Computed change in volume per atom and distance to the site's neighbours for scandium-doped crystals

Here are the change in volume per atom and distance to the site's neighbours I calculated for 11 scandium-doped crystals, using PET-OMat-S+D3(BJ) as implemented in UPET 0.3.1.

| crystal | crystal structure | defect | change in volume (%) | mean distance to neighbours (Å) |
|---|---|---|---|---|
| GaN | wurtzite | Sc-doped, cell of 36 atoms | 1.27 | 2.06 |
| ZrTiO4 | I-4m2 | Sc-doped, −1% biaxial strain in the (001) plane, cell of 30 atoms | 1.48 | 2.08 |
| WMoO4 | P-6m2 | Sc-doped, cell of 24 atoms | 0.85 | 2.11 |
| Sr2Ti3O8 | C2/m | Sc-doped, cell of 26 atoms | 2.36 | 2.12 |
| WMoS4 | P-6m2 | Sc-doped, cell of 24 atoms | 1.06 | 2.48 |
| HfTiS4 | P-3m1 | Sc-doped, cell of 24 atoms | 1.71 | 2.54 |
| Mo2Se3S | P3m1 | Sc-doped, cell of 24 atoms | 1.20 | 2.60 |
| CdS | rock salt | Sc-doped, cell of 32 atoms | −0.24 | 2.62 |
| HfS3 | P2_1/m | Sc-doped, +1.5% biaxial strain in the (001) plane, cell of 32 atoms | −0.08 | 2.65 |
| ZrSe2 | CdI2 type | Sc-doped, cell of 27 atoms | −0.08 | 2.69 |
| BiSb3Te6 | Cm | Sc-doped, cell of 30 atoms | −0.39 | 2.95 |

The largest change in volume per atom belongs to Sc-doped Sr2Ti3O8 and the smallest change in volume per atom belongs to Sc-doped BiSb3Te6, with values of 2.36 % and −0.39 %. The distance to the site's neighbours and the change in volume per atom broadly run against each other here, so that a larger distance to the site's neighbours usually comes with a smaller change in volume per atom.

Not every pair fits, though. Sc-doped Sr2Ti3O8 has a distance to the site's neighbours of 2.12 Å and Sc-doped GaN one of 2.06 Å, so Sc-doped Sr2Ti3O8 is the one with the larger distance to the site's neighbours, and still its change in volume per atom of 2.36 % is larger than the 1.27 % of Sc-doped GaN. Although the distance to the site's neighbours of Sc-doped Mo2Se3S (2.60 Å) is close to that of Sc-doped CdS (2.62 Å), the two crystals are quite far apart in change in volume per atom, with 1.20 % against −0.24 %. Averaged over the 3 crystals that contain titanium, the change in volume per atom is 1.85 %, compared with 0.45 % for the rest.